# Table of Debye temperature, Poisson's ratio, elastic constant C11 and minimum direct gap for crystals of space group I4_1/amd

For 10 crystals of space group I4_1/amd, the Debye temperature, Poisson's ratio, elastic constant C11 and minimum direct gap were calculated with PBE using VASP 6.6.1. The results are collected in the following table.

```
crystal  elastic Debye temperature (K)  Poisson's ratio  C11 (GPa)  minimum direct gap (eV)
SnO2                            396.13           0.3463      267.0                     1.61
ZrO2                            400.83           0.3937      309.4                     4.11
YAsO4                           474.81           0.3090      212.3                     3.68
NaLaO2                          352.68           0.3147      147.4                     3.12
YPO4                            551.95           0.3003      237.9                     5.91
YInN2                           496.98           0.2551      240.6                     1.22
HfO2                            342.81           0.3756      353.7                     4.68
HfSiO4                          590.07           0.2902      406.8                     5.67
ScAsO4                          577.66           0.2940      225.7                     3.52
SnSiO4                          595.13           0.3040      329.8                     1.94
```

As a rule, though not without exceptions, a higher Poisson's ratio is accompanied by a lower Debye temperature. The trend does not hold for all pairs. The Poisson's ratio of SnSiO4 is higher than that of YInN2 (0.3040 against 0.2551), but its Debye temperature is higher (595.13 K against 496.98 K). Although the Poisson's ratio of YAsO4 (0.3090) is close to that of SnSiO4 (0.3040), the two differ clearly in Debye temperature, with 474.81 K against 595.13 K. The crystals ZrO2 and YInN2 mark the two ends of the range in Poisson's ratio, with 0.3937 and 0.2551, respectively.